# Distance to the site's neighbours and maximum gap near the Fermi level of point defects in crystals that contain tin

The following table holds 11 point defects in crystals that contain tin. For each of them the distance to the site's neighbours and maximum gap near the Fermi level were calculated with PBE, and the program used was VASP.

| crystal | crystal structure | defect | mean distance to neighbours (Å) | max. gap near the Fermi level (eV) |
|---|---|---|---|---|
| Si3SnO8 | C2/m | Ge-doped, cell of 36 atoms | 1.9039 | 2.7 |
| Si3Sn | R3 | Ga-doped, cell of 24 atoms | 2.5012 | 0.2 |
| Sn4SeS7 | R3m | 14.3% As | 2.7439 | 0.3 |
| Si7SnC8 | Pm | 12.5% N | 1.9237 | 1.3 |
| Ge5SnN8 | R-3m | 20% Ga | 1.9721 | 1.0 |
| SnO2 | P4_2/mnm | N-doped, cell of 24 atoms | 2.1324 | 0.7 |
| Sr2HfSnO6 | I4/m | Sb-doped, cell of 40 atoms | 2.1262 | 2.4 |
| SnSe2 | – | 7.14% Br, sheet | 2.9821 | 0.8 |
| Mg6ZnSnO8 | C2/m | 16.7% Al | 1.9426 | 1.3 |
| Al2Ga2SnO8 | C2/m | 4.17% P | 2.3200 | 1.1 |
| GeSnO4 | P2_1/c | 25% In | 2.1486 | 0.9 |

The maximum gap near the Fermi level ranges from 0.2 eV for Ga-doped Si3Sn up to 2.7 eV for Ge-doped Si3SnO8. If we compare two crystals, the one with the larger maximum gap near the Fermi level will in most cases have the smaller distance to the site's neighbours. One exception: SnSe2 with 7.14% Br has a larger maximum gap near the Fermi level than Ga-doped Si3Sn (0.8 eV against 0.2 eV), while its distance to the site's neighbours is larger (2.9821 Å against 2.5012 Å). Al2Ga2SnO8 with 4.17% P and N-doped SnO2 also go against the tendency. Although Al2Ga2SnO8 with 4.17% P has the larger maximum gap near the Fermi level (1.1 eV compared with 0.7 eV), its distance to the site's neighbours (2.3200 Å) is larger than that of N-doped SnO2 (2.1324 Å). Averaged over the 6 crystals that contain oxygen, the maximum gap near the Fermi level is 1.5 eV, compared with 0.7 eV for the remaining crystals.